### Maximum shift of a host atom and defect formation energy of aluminium vacancies

In the following table, 8 aluminium vacancies are compared by their maximum shift of a host atom and defect formation energy. These values come from calculations with PET-OMat-S in UPET 0.3.1.

```
crystal   crystal structure                                                                  defect  max. shift of a host atom (Å)  defect formation energy (eV)
Al5Co                  P2/m                   Al vacancy (next to 10 Al and 2 Co), cell of 35 atoms                           2.03                           0.4
ScZnAlO4                R3m                                            Al vacancy, cell of 27 atoms                           0.86                          11.2
YAlIn2N4               P3m1  Al vacancy, +1.5% biaxial strain in the (0001) plane, cell of 31 atoms                           0.43                           6.7
AlInAsP                Pmm2                                            Al vacancy, cell of 31 atoms                           0.35                           4.1
AlGaO3                  R3c                                            Al vacancy, cell of 39 atoms                           0.27                          11.7
Al5GaN6                  Cm                              Al vacancy (site 2 of 5), cell of 35 atoms                           0.20                           9.4
AlP                    Imm2     Al vacancy, −1% biaxial strain in the (110) plane, cell of 31 atoms                           0.15                           5.2
AlN                       –                                     Al vacancy, sheet, cell of 31 atoms                           0.13                           7.7
```

The maximum shift of a host atom and the defect formation energy do not seem to be related in any clear way for these crystals. The highest defect formation energy is found for the Al vacancy in AlGaO3 and the lowest for the Al vacancy in Al5Co, with values of 11.7 eV and 0.4 eV. Here the defects carry no charge, and the energies assume that atoms are exchanged with the pure elements.